Here we turn to 16 crystals that contain calcium. Their density and elastic constant C33, as listed in the table, come from calculations with PBEsol performed in VASP 6.6.1.

| crystal | density (g/cm³) | C33 (GPa) |
|---|---|---|
| NaCaSb (P4/nmm) | 3.02 | 40 |
| CaHg2 (P6/mmm) | 9.91 | 48 |
| Ca2PI (R-3m) | 3.45 | 57 |
| CaPbTe2 (R-3m) | 6.39 | 64 |
| CaGe2 (CdI2 type) | 4.56 | 67 |
| BaCaLi2As2 (P-3m1) | 4.12 | 67 |
| CaNbNO2 (P4mm) | 4.44 | 84 |
| CaZn2As2 (P-3m1) | 5.22 | 111 |
| Ca2ZnP2 (I4/mmm) | 2.74 | 114 |
| Ca2MgSbN (P4/mmm) | 3.94 | 137 |
| CaWO4 (I4_1/amd) | 5.32 | 148 |
| CaNi2Ge2 (I4/mmm) | 6.24 | 152 |
| Ca2MgAsN (P4/mmm) | 3.40 | 164 |
| CaMgGe2O6 (R-3) | 4.13 | 176 |
| CaCu2Si2 (I4/mmm) | 4.70 | 187 |
| Ca2ZrTiO6 (P4/mmm) | 4.16 | 353 |

The density gives little indication of the elastic constant C33 here. Similar as they are in density (4.12 g/cm³ for BaCaLi2As2, 4.16 g/cm³ for Ca2ZrTiO6), these two crystals are far apart in elastic constant C33 (67 GPa and 353 GPa). Taken together, the 4 crystals that contain oxygen reach a mean elastic constant C33 of 190 GPa. For the remaining crystals the mean is 101 GPa.